### The band gap, density and volume per atom of crystals of space group C2/m that contain tellurium

Using VASP 6.6.1 at the PBE level, we calculated the band gap, density and volume per atom of 8 crystals of space group C2/m that contain tellurium. The table summarizes the results. Mean atomic masses follow from the composition and are not outputs of the calculations.

| crystal | band gap (eV) | density (g/cm³) | mean atomic mass (u) | volume per atom (Å³) |
|---|---|---|---|---|
| Ca2TiTeO6 | 1.0 | 4.52 | 35.2 | 12.91 |
| Ca2ZrTeO6 | 1.9 | 4.72 | 39.5 | 13.91 |
| Sr2NiTeO6 | 0.8 | 4.94 | 45.8 | 15.37 |
| Ca2HfTeO6 | 2.2 | 5.82 | 48.2 | 13.76 |
| AgPTe3 | 0.0 | 5.84 | 104.3 | 29.67 |
| Cd5Te3Se2 | 0.0 | 6.84 | 110.3 | 26.78 |
| Mn3NiTe4 | 0.0 | 7.01 | 91.7 | 21.72 |
| PdPtTe2 | 0.0 | 9.74 | 139.2 | 23.73 |

Crystals with a larger volume per atom tend to have a smaller band gap. Compared with Ca2TiTeO6, Ca2ZrTeO6 has a larger volume per atom, 13.91 Å³ against 12.91 Å³, and nevertheless a larger band gap, 1.9 eV against 1.0 eV.

A mean band gap of 1.7 eV is found for the 3 crystals that contain calcium, against 0.2 eV for all others. Along the series Ca2TiTeO6 1.0 eV, Ca2ZrTeO6 1.9 eV, Ca2HfTeO6 2.2 eV, where one element moves down its group, the band gap rises at each step.